## Table of change in volume per atom, substitution energy and distance to the site's neighbours for arsenic-doped crystals

This table collects calculated change in volume per atom, substitution energy and distance to the site's neighbours for 9 arsenic-doped crystals, obtained with PBEsol in VASP 6.6.1.

| crystal | crystal structure | defect | change in volume (%) | substitution energy (eV) | mean distance to neighbours (Å) |
|---|---|---|---|---|---|
| Al2Se3 | R3 | As-doped, cell of 40 atoms | -0.033 | 1.1 | 2.47 |
| Zr2Si | I4/mcm | As-doped, cell of 24 atoms | 0.161 | -0.6 | 2.79 |
| ZrHfSi2 | Amm2 | As-doped, cell of 24 atoms | 0.478 | 0.5 | 2.71 |
| BeSe | wurtzite | As-doped, −3% biaxial strain in the (0001) plane, cell of 36 atoms | 0.379 | 2.4 | 2.18 |
| Si3Sn | P-4m2 | As-doped, cell of 32 atoms | -1.691 | 0.1 | 2.44 |
| RuSi | P2_13 | As-doped, cell of 32 atoms | 0.824 | 1.4 | 2.74 |
| LaOs4P12 | Im-3 | As-doped, cell of 34 atoms | 0.752 | 0.6 | 2.41 |
| Zn6TeSe3S2 | P3m1 | As-doped, cell of 36 atoms | -0.235 | 1.8 | 2.38 |
| Ta6SiGe | Pm-3 | As-doped, cell of 32 atoms | 0.233 | 0.3 | 2.87 |

The highest substitution energy in the table belongs to As-doped BeSe, at 2.4 eV, and the lowest to As-doped Zr2Si, at -0.6 eV. In general, the substitution energy is lower where the distance to the site's neighbours is larger.

As-doped RuSi has a larger distance to the site's neighbours than As-doped Si3Sn, 2.74 Å against 2.44 Å. Its substitution energy is nevertheless higher, 1.4 eV against 0.1 eV. The 3 crystals that contain selenium have a mean substitution energy of 1.8 eV. The others have a mean substitution energy of 0.4 eV.

Defect energies are computed for neutral defects. The atoms involved are exchanged with the pure elements.